## A table of maximum zone-centre phonon frequency without LO shift, volume per atom and minimum optical phonon frequency for crystals of space group P3m1 that contain nitrogen

In this example we computed the maximum zone-centre phonon frequency without LO shift, volume per atom and minimum optical phonon frequency of 8 crystals of space group P3m1 that contain nitrogen. Every calculation used MACE-MPA-0 and was run in MACE 0.3.16.

| crystal | max. phonon at Γ, no LO shift (cm⁻¹) | volume per atom (Å³) | min. optical phonon at Γ (cm⁻¹) |
|---|---|---|---|
| VWCN | 473.32 | 9.6 | 146.88 |
| MgVN2 | 582.82 | 10.5 | 83.83 |
| ZrTiMo2N4 | 593.06 | 10.5 | 86.93 |
| Ta2Ru2CN3 | 544.91 | 11.4 | -62.50 |
| Ga3In3B2N8 | 1045.12 | 11.8 | -134.38 |
| TaMo5N6 | 550.32 | 12.1 | 25.39 |
| HfTi3Nb2N6 | 554.10 | 10.4 | 73.82 |
| Zr2NbAl3N6 | 666.00 | 10.3 | 73.11 |

When we sorted the crystals by minimum optical phonon frequency, the volume per atom mostly went the other way: where the minimum optical phonon frequency was higher, the volume per atom was usually smaller. Not all crystals followed this. Compared with Zr2NbAl3N6, ZrTiMo2N4 had a higher minimum optical phonon frequency, 86.93 cm⁻¹ against 73.11 cm⁻¹, and still a larger volume per atom, 10.5 Å³ against 10.3 Å³. The largest volume per atom in the table belonged to TaMo5N6, with 12.1 Å³, and the smallest to VWCN, with 9.6 Å³. When we read the phonon table, we treated every negative frequency as an imaginary one. An imaginary frequency indicated that the structure was not stable in this form.